# A look at band gaps in crystals that contain germanium

For 12 crystals that contain germanium, we calculated the band gaps with PW91, using GPAW 26.7.0, and gathered the results in the table. The atomic positions and cell shapes come from an earlier relaxation with rev-vdW-DF2. The mean atomic mass is simply worked out from the formula, not calculated like the other properties. One caution applies here. Whether every one of these crystals can be made is not something such calculations reveal, and some are known only on paper.

```
crystal      structure  mean atomic mass (u)  band gap (eV)
Si3Ge2Sn2C3       P3m1                 50.30            0.0
GeSe         rock salt                 75.80            0.0
GeSe          wurtzite                 75.80            0.9
GeBi2Sb2Te7      P-3m1                135.61            0.2
GeSn7O8             Cm                 64.47            1.3
HgGeSb2Te5        P3m1                128.30            0.0
GeSnO2          P4/nmm                 55.83            0.4
Ge2Sn2Se3S          Pm                 81.46            0.7
Ge2SeS              Cc                 64.07            0.9
Ge2SeS          Pmn2_1                 64.07            0.8
GeSnSeS         Pmc2_1                 75.59            0.4
GePb7O8             Cm                103.19            1.1
```

Whatever the band gap, the mean atomic mass seems to go its own way in this table.